Table of mean nearest-neighbour distance, band gap and ionisation energy for films with (110) faces

Calculations with PBEsol in GPAW give the mean nearest-neighbour distance, band gap and ionisation energy listed below for 8 films with (110) faces.

| crystal | crystal structure | film | mean nearest-neighbour distance (Å) | band gap (eV) | ionisation energy (eV) |
|---|---|---|---|---|---|
| BN(110) | zinc blende | 5.1 Å | 1.4821 | 2.5 | 6.5 |
| Zn5Se3O2(110) | – | 10 Å, O at the surface | 2.1747 | 0.4 | 5.3 |
| NaF(110) | rock salt | 13.1 Å | 2.2790 | 5.0 | 6.2 |
| Ga2Cu2Te3S(110) | – | 8 Å, S at the surface | 2.4095 | 1.0 | 5.0 |
| AlAs(110) | zinc blende | 8.0 Å | 2.4395 | 1.0 | 5.4 |
| InCuTe2(110) | I-42d | 6.6 Å | 2.5693 | 0.3 | 4.8 |
| Cs2PtBr6(110) | Fm-3m | 7.5 Å | 2.7292 | 1.6 | 6.4 |
| LiI(110) | rock salt | 10.5 Å | 2.8424 | 3.6 | 5.7 |

On the whole, a higher ionisation energy goes together with a larger band gap in this table. An exception is found in BN(110) and NaF(110): although the ionisation energy of BN(110) is higher (6.5 eV against 6.2 eV), its band gap is smaller than that of NaF(110) (2.5 eV against 5.0 eV). Among these crystals, the ionisation energy of BN(110) is the highest, at 6.5 eV. That of InCuTe2(110) is the lowest, at 4.8 eV.